For 9 crystals of four elements, we calculate the minimum direct gaps with B3LYP, running the calculations in the unnamed code, and collect the results in the table below. The structures come from an earlier relaxation with PBEsol. The mean atomic mass is simple arithmetic on the formula, not an output of the calculations.

| crystal | structure | minimum direct gap (eV) | mean atomic mass (u) |
|---|---|---|---|
| Ti2Pt2SiGe | P-4m2 | 2.08 | 98 |
| Tl2CuAuO2 | C2/m | 2.56 | 117 |
| Rb2CuAuO2 | C2/m | 2.65 | 77 |
| ZrHfTi2O8 | C222 | 4.04 | 41 |
| SrCaTi2O6 | I-42m | 4.05 | 32 |
| Sr2ZrTiO6 | I4/m | 4.63 | 41 |
| K4ZrCO6 | Imm2 | 5.27 | 30 |
| K4HfCO6 | Imm2 | 5.28 | 37 |
| SrZrAl2O6 | R32 | 5.47 | 33 |

SrZrAl2O6 has the largest minimum direct gap in the table, 5.47 eV, while Ti2Pt2SiGe has the smallest, 2.08 eV. Where the mean atomic mass is higher, the minimum direct gap tends to be smaller.

Compare K4HfCO6 with SrCaTi2O6. The mean atomic mass is higher for K4HfCO6, 37 u against 32 u, and still the minimum direct gap of K4HfCO6 is larger: 5.28 eV against 4.05 eV. The 4 crystals that contain zirconium have a mean minimum direct gap of 4.85 eV, while the others average 3.32 eV.